## Calculated formation energy and density across crystals that contain tantalum

The table below lists the formation energy and density of 14 crystals that contain tantalum, all calculated with optB88-vdW in CP2K 2026.2.

```
crystal     structure  formation energy (eV/atom)  density (g/cm³)
Ta2W3Mo          Cmm2                       -0.04           16.752
TaWCN            P3m1                       -0.58           15.076
ZrTa3C4          Pmmm                       -0.85           12.289
TaAs        rock salt                        0.06           11.514
TaNbC2         P4/mmm                       -0.71           10.942
TaNb2N3           R32                       -1.36           10.274
TaNb2N3          Amm2                       -1.40           10.255
TaW3Te2Se6      P-6m2                       -0.45            8.755
TaReSe4         P-6m2                       -0.47            8.598
TaSiC2            R3m                       -0.02            7.807
YTaCu2Si4        P4mm                       -0.28            6.523
TaNbS4          P-3m1                       -1.32            5.645
TaMo3S8         P-6m2                       -1.12            5.329
TiTaAl6          C2/m                       -0.37            5.077
```

There is no obvious link between formation energy and density among these crystals. Of all entries, TaAs has the highest formation energy at 0.06 eV/atom, and TaNb2N3 (Amm2) has the lowest formation energy at -1.40 eV/atom. The 4 crystals that contain niobium have a mean formation energy of -1.20 eV/atom. The rest average -0.41 eV/atom.